### Calculated densities of states near the Fermi level for crystals of space group P3m1

The following table gives the densities of states near the Fermi level for 12 crystals of space group P3m1. These values come from PBEsol calculations carried out in Quantum ESPRESSO. No calculation enters the mean atomic mass, which is fixed by the chemical formula.

| crystal | DOS within 0.2 eV of the Fermi level (states/eV per atom) | mean atomic mass (u) |
|---|---|---|
| In2BAs3 | 0.07 | 78 |
| GePb4C | 0.42 | 152 |
| Mg3Cd5 | 0.35 | 79 |
| Co8NiMo | 0.97 | 63 |
| GaBSbN | 0.14 | 54 |
| Ru3SiGe4 | 0.71 | 78 |
| InBSbN | 0.13 | 65 |
| AlBSbN | 0.11 | 43 |
| Nb2CN | 0.68 | 53 |
| HgPbBi2 | 0.34 | 206 |
| Ti3TaAl2C2 | 0.37 | 50 |
| GaAuTeSe | 0.21 | 118 |

Across these crystals, the mean atomic mass does not follow the density of states near the Fermi level in any clear way. The density of states near the Fermi level spans from 0.07 states/eV per atom for In2BAs3 to 0.97 states/eV per atom for Co8NiMo.